The values below are work function and density of states near the Fermi level of 10 films with (10-10) faces, computed with r2SCAN+rVV10 as implemented in VASP. These calculations start from structures relaxed with another method, PBE.

\begin{tabular}{lrrrr}
\hline
crystal & crystal structure & film & work function (eV) & DOS within 0.2 eV of the Fermi level (states/eV per atom) \\
\hline
Ir(10-10) & hcp & 7.1 Å & 5.51 & 1.4 \\
NiAs(10-10) & NiAs type & 6.3 Å & 5.17 & 0.9 \\
NiTe2(10-10) & CdI2 type & 16.6 Å & 4.94 & 0.5 \\
MoN(10-10) & P6\_3/mmc & 4.9 Å & 4.52 & 0.5 \\
TiAl3Ni2(10-10) & P-3m1 & 7.2 Å & 4.32 & 0.9 \\
TiNbC2(10-10) & R-3m & 4.5 Å & 4.27 & 0.6 \\
Al5Mo(10-10) & P6\_322 & 8.5 Å & 4.21 & 0.5 \\
RuMoP(10-10) & P-62m & 15.7 Å & 4.13 & 0.8 \\
TaNb2N3(10-10) & P-62m & 13.4 Å & 4.08 & 0.3 \\
Sc(10-10) & hcp & 14.4 Å & 3.71 & 1.8 \\
\hline
\end{tabular}

Of all entries, Sc(10-10) has the highest density of states near the Fermi level, 1.8 states/eV per atom, and TaNb2N3(10-10) the lowest, 0.3 states/eV per atom. The work function does not follow the density of states near the Fermi level in any clear way here.